Computed density, effective hole mass and volume per atom of crystals of space group Pmn2_1

For 12 crystals of space group Pmn2_1 we compute the density, effective hole mass and volume per atom with PBEsol in GPAW. The table gives the values. The column for the mean atomic mass follows from each formula and needs no calculation.

```
crystal	mean atomic mass (u)	density (g/cm³)	hole mass (mₑ)	volume per atom (Å³)
OsAsP	98.7	10.463	1.2	15.7
RuAsP	69.0	7.425	0.9	15.4
LiBiTeSe	105.6	6.535	0.6	26.8
FeSeS	55.6	6.357	0.8	14.5
Zn3MoN4	43.5	6.060	1.5	11.9
GaInTeS	86.1	5.740	0.3	24.9
InAlN2	42.5	5.532	0.4	12.7
LaLu2ScS6	72.6	5.470	0.6	22.0
AlInAs2	72.9	4.778	0.1	25.3
MgZnO2	30.4	4.260	0.8	11.9
AlInP2	50.9	3.718	0.3	22.7
AlHO2	15.0	3.525	1.1	7.1
```

Sorting by volume per atom, we find that the effective hole mass mostly falls as the volume per atom rises. A case that does not fit is the comparison of OsAsP (volume per atom 15.7 Å³, effective hole mass 1.2 mₑ) with MgZnO2 (volume per atom 11.9 Å³, effective hole mass 0.8 mₑ), where the larger volume per atom is accompanied by a larger effective hole mass. LiBiTeSe and AlInP2 also depart from the tendency. LiBiTeSe has the larger volume per atom of the two, at 26.8 Å³ against 22.7 Å³, yet its effective hole mass of 0.6 mₑ is larger than the 0.3 mₑ of AlInP2.